**A comparison of densities among crystals of space group P-43m**

The following table summarises calculated densities for 10 crystals of space group P-43m, obtained with PBE in VASP. Unlike the other columns, the mean atomic mass does not come from the calculations. It is fixed by the formula of each crystal.

| crystal | mean atomic mass (u) | density (g/cm³) |
|---|---|---|
| Si7P | 28.45 | 2.371 |
| GaP4 | 38.72 | 2.403 |
| Mg4Cd | 41.93 | 2.439 |
| Ga4As3P | 66.83 | 4.817 |
| FeBr4 | 75.09 | 3.453 |
| Ga4Sb3P | 84.39 | 5.081 |
| WSe4 | 99.94 | 5.119 |
| CdHg3S4 | 105.30 | 6.525 |
| Ga4Bi3P | 117.10 | 6.495 |
| LaTe4 | 129.86 | 5.515 |

In these crystals, a higher density generally goes along with a higher mean atomic mass. Comparing CdHg3S4 with LaTe4 shows a departure from the tendency: CdHg3S4 has the higher density (6.525 g/cm³ versus 5.515 g/cm³) but the lower mean atomic mass (105.30 u versus 129.86 u). Although the atoms of LaTe4 are heavier than those of CdHg3S4, LaTe4 is the less dense of the two. This is because its volume per atom is larger, 39.1 Å³ compared with 26.8 Å³, and density is mean atomic mass divided by volume per atom. A steady rise of the density is seen in Ga4As3P 4.817 g/cm³, Ga4Sb3P 5.081 g/cm³, Ga4Bi3P 6.495 g/cm³, a series whose members differ only in one element taken from successive rows of the same group. Among all entries, the highest density is found for CdHg3S4 and the lowest density for Si7P, with values of 6.525 g/cm³ and 2.371 g/cm³ respectively.